These 13 crystals of two elements are listed with their band gaps, which we calculated with LDA in FLEUR. Before these calculations, the structures had been relaxed with HSE06+D3. Mean atomic mass is read off the composition, so it is not a result of the runs.

\begin{tabular}{lrrr}
\hline
crystal & structure & band gap (eV) & mean atomic mass (u) \\
\hline
CS2 & Cmce & 3.2 & 25.4 \\
CS2 & rutile & 3.0 & 25.4 \\
ZrS3 & P2\_1/m & 0.9 & 46.9 \\
GaS & P6\_3/mmc & 1.5 & 50.9 \\
InS & P6\_3/mmc & 0.7 & 73.4 \\
WS2 & P6\_3/mmc & 1.0 & 82.7 \\
SbSe2 & C2/m & 0.6 & 93.2 \\
InSe & P6\_3/mmc & 0.3 & 96.9 \\
InSe & P-6m2 & 0.2 & 96.9 \\
HgF & I4/mmm & 1.7 & 109.8 \\
HgS & P3\_221 & 1.5 & 116.3 \\
HgBr & I4/mmm & 2.0 & 140.2 \\
HgI & I4/mmm & 1.6 & 163.7 \\
\hline
\end{tabular}

Plot mean atomic mass against band gap for this set and you get a scatter without an obvious trend. Split the table: the 3 crystals that contain selenium average 0.4 eV in band gap, the remaining ones 1.7 eV. The largest band gap belongs to CS2 (Cmce), at 3.2 eV, and the smallest band gap to InSe (P-6m2), at 0.2 eV.